Point defects in crystals that contain silver: change in volume per atom and distance to the site's neighbours

Calculations with SevenNet-l3i5 in SevenNet gave the change in volume per atom and distance to the site's neighbours listed here for 9 point defects in crystals that contain silver.

```
crystal,crystal structure,defect,change in volume (%),mean distance to neighbours (Å)
Ag,fcc,3.7% Pd,-0.587,2.93
NiAg,R-3m,"In-doped, cell of 32 atoms",0.473,2.76
AgGaS2,I-42d,12.5% Cd,0.696,2.59
CuAg11Sn4,Pmm2,25% Ge,-1.818,2.96
AgCl,rock salt,"Mn-doped, cell of 32 atoms",0.329,2.54
Na3AgO2,Ibam,"Ca-doped, cell of 24 atoms",1.585,2.33
AlAgTe2,I-42d,12.5% Hg,0.662,2.91
AlAgSb4O12,P2/m,12.5% Sn,-0.884,2.09
Al2CuAg,Pmm2,12.5% In,1.637,2.87
```

Of all entries, CuAg11Sn4 with 25% Ge has the largest distance to the site's neighbours (2.96 Å) and AlAgSb4O12 with 12.5% Sn the smallest (2.09 Å). Within this table, the change in volume per atom does not follow the distance to the site's neighbours in any clear way.